For 18 crystals that contain copper, the minimum direct gaps given here were calculated with HSEsol, using VASP 6.6.1. All structures used here were previously relaxed with r2SCAN. The mean atomic mass in the table is not a result of the calculations but follows directly from the chemical formula.

| crystal | mean atomic mass (u) | minimum direct gap (eV) |
|---|---|---|
| AlCuNF (P3m1) | 30.88 | 3.1 |
| ScCuNF (P3m1) | 35.38 | 3.2 |
| K2CuSbCl6 (Fm-3m) | 47.62 | 2.9 |
| Cu2GeS3 (Cc) | 49.32 | 1.2 |
| GaCuS2 (R-3m) | 49.35 | 2.4 |
| Cu7AgO4 (P2/m) | 51.39 | 1.8 |
| K3Cu3As2 (R-3m) | 57.22 | 2.2 |
| Cu7AuO4 (P2/m) | 58.82 | 1.8 |
| NaCu2Br3 (Cmcm) | 64.97 | 2.9 |
| Cu3PSe4 (Pmn2_1) | 67.19 | 1.1 |
| CuAgS (Cmcm) | 67.83 | 1.1 |
| ZnCu2GeSe4 (I-42m) | 72.62 | 0.8 |
| InCuSe2 (I-42d) | 84.08 | 0.7 |
| LaCuTeS (P2_1/c) | 90.53 | 1.0 |
| TlCu2Br3 (Cmcm) | 95.20 | 3.2 |
| LuCdCuAs2 (P3m1) | 100.15 | 1.0 |
| CuBiSe2 (R-3m) | 107.62 | 1.0 |
| LuCuHgAs2 (P3m1) | 117.79 | 0.2 |

For the subset of 4 crystals that contain selenium, the average minimum direct gap amounts to 0.9 eV, whereas the other crystals give an average of 2.0 eV. Taken as a whole, the data suggest that a larger minimum direct gap is usually accompanied by a lower mean atomic mass. An exception is TlCu2Br3 compared with Cu2GeS3: its minimum direct gap is larger, 3.2 eV against 1.2 eV, yet its mean atomic mass, 95.20 u, is higher than the 49.32 u of Cu2GeS3.